## Computed maximum shift of a host atom and outward shift of the neighbours of point defects in crystals that contain tin

Below are 11 point defects in crystals that contain tin. Their maximum shift of a host atom and outward shift of the neighbours come from LDA calculations carried out in CP2K 2026.2.

```
crystal      crystal structure                                                               defect  max. shift of a host atom (Å)  mean outward shift of neighbours (Å)
Ge3Sn3Te5S                  P1            S-on-Sn antisite (next to 2 S and 4 Te), cell of 24 atoms                          0.406                                 0.091
Si2Ge3Sn                 I-4m2  Si vacancy, +1% biaxial strain in the (001) plane, cell of 53 atoms                          0.349                                −0.199
MgSnO2                      Pm                    Mg-on-Sn antisite (site 1 of 3), cell of 24 atoms                          0.335                                 0.030
Ge3SnO8                     P2                            O vacancy (site 3 of 4), cell of 23 atoms                          0.286                                −0.067
CdSnAs2                  P-4m2                                  Cd-on-As antisite, cell of 32 atoms                          0.280                                 0.169
CuAgHgSnTe4                I-4                                  Hg-on-Cu antisite, cell of 32 atoms                          0.247                                 0.241
TiSnTe4                   P2/m                                  Ti-on-Sn antisite, cell of 24 atoms                          0.236                                −0.194
Ge2SnTe2Se                P3m1                   Se-on-Ge antisite (next to 6 Te), cell of 24 atoms                          0.211                                 0.050
Si5Sn                     Fmm2                    Si-on-Sn antisite (site 2 of 2), cell of 36 atoms                          0.186                                −0.168
GeSnO2                  P4/nmm                                  Sn-on-Ge antisite, cell of 32 atoms                          0.076                                 0.075
Si2GeSn                   Pmm2                                  Si-on-Ge antisite, cell of 32 atoms                          0.032                                −0.031
```

The maximum shift of a host atom ranges from 0.032 Å for the Si-on-Ge antisite in Si2GeSn to 0.406 Å for the S-on-Sn antisite in Ge3Sn3Te5S. In this table, the maximum shift of a host atom and the outward shift of the neighbours show no clear relation.